**Chlorine-doped crystals compared by distance to the site's neighbours and maximum gap near the Fermi level**

Here we collect the distance to the site's neighbours and maximum gap near the Fermi level of 14 chlorine-doped crystals. Every value was calculated with PBE, using VASP.

```
crystal    crystal structure                                                              defect  mean distance to neighbours (Å)  max. gap near the Fermi level (eV)
TiV2MoO10               P4mm                                          Cl-doped, cell of 28 atoms                            2.432                                 1.2
ZnCdTeSe                Pmm2                                          Cl-doped, cell of 32 atoms                            2.978                                 0.6
HfS2                       –                                   Cl-doped, sheet, cell of 36 atoms                            2.709                                 1.3
Mg5ZnO6                 C2/m                                          Cl-doped, cell of 24 atoms                            2.406                                 2.8
Zn4SeS3                 Amm2                                          Cl-doped, cell of 32 atoms                            2.603                                 1.6
BiSb3Te6                   –                                   Cl-doped, sheet, cell of 20 atoms                            2.944                                 0.5
Mg4ZnO5                 C2/m                                          Cl-doped, cell of 30 atoms                            2.424                                 2.9
CrAgSe2                  R3m                                          Cl-doped, cell of 28 atoms                            2.985                                 0.4
Cd2As2O7                C2/m                                          Cl-doped, cell of 33 atoms                            2.862                                 1.3
TeO3                    R-3c                                          Cl-doped, cell of 32 atoms                            2.401                                 0.8
AgSbTeSe                P3m1  Cl-doped, −2% biaxial strain in the (0001) plane, cell of 36 atoms                            3.132                                 0.2
Cd4Te3Se               P-43m                                          Cl-doped, cell of 32 atoms                            2.908                                 0.4
ZnS                 wurtzite                                          Cl-doped, cell of 36 atoms                            2.593                                 2.0
Mg4Se3S                Pm-3m                                          Cl-doped, cell of 32 atoms                            2.907                                 1.9
```

On the whole, crystals with a larger maximum gap near the Fermi level have a smaller distance to the site's neighbours, though not every pair follows this. Not all crystals follow this pattern. The maximum gap near the Fermi level is larger for Cl-doped Mg4Se3S (1.9 eV) than for Cl-doped TeO3 (0.8 eV), whereas the distance to the site's neighbours of Cl-doped Mg4Se3S (2.907 Å) is larger than that of Cl-doped TeO3 (2.401 Å). The mean maximum gap near the Fermi level is 2.5 eV among the 3 crystals that contain magnesium, compared with 0.9 eV among the rest.